Calculated band gap and effective hole mass of crystals that contain iodine

Calculations with r2SCAN in Quantum ESPRESSO were carried out for 9 crystals that contain iodine. The table gives the resulting band gap and effective hole mass. The crystal structures used in these calculations had previously been relaxed with PBEsol. The column for mean atomic mass is computed from the formula of each crystal and is independent of the method used.

| crystal | structure | band gap (eV) | mean atomic mass (u) | hole mass (mₑ) |
|---|---|---|---|---|
| Na4IBr3O12 | R3 | 4.59 | 32.53 | 4.0 |
| Na2IBrO6 | P2_1 | 4.32 | 34.88 | 2.5 |
| NaIO3 | P2_13 | 4.16 | 39.58 | 3.7 |
| LiI | rock salt | 5.31 | 66.92 | 0.8 |
| SrICl | half-Heusler | 4.83 | 83.32 | 0.9 |
| RbLiI2 | P4/mmm | 3.98 | 86.55 | 0.9 |
| Rb2SI3Br3 | R3m | 0.92 | 91.49 | 0.9 |
| Rb3LiI4 | Pm-3m | 4.01 | 96.37 | 1.1 |
| CsRbSI3Br3 | R3m | 1.01 | 96.76 | 0.9 |

Across the table, the band gap tends to decrease as the mean atomic mass increases, though not in every case. The tendency does not hold for LiI and Na4IBr3O12: with 66.92 u the mean atomic mass of LiI is higher than the 32.53 u of Na4IBr3O12, while the band gap of LiI, 5.31 eV, is larger than that of Na4IBr3O12, 4.59 eV. Of the crystals in the table, LiI has the largest band gap at 5.31 eV, and Rb2SI3Br3 the smallest at 0.92 eV.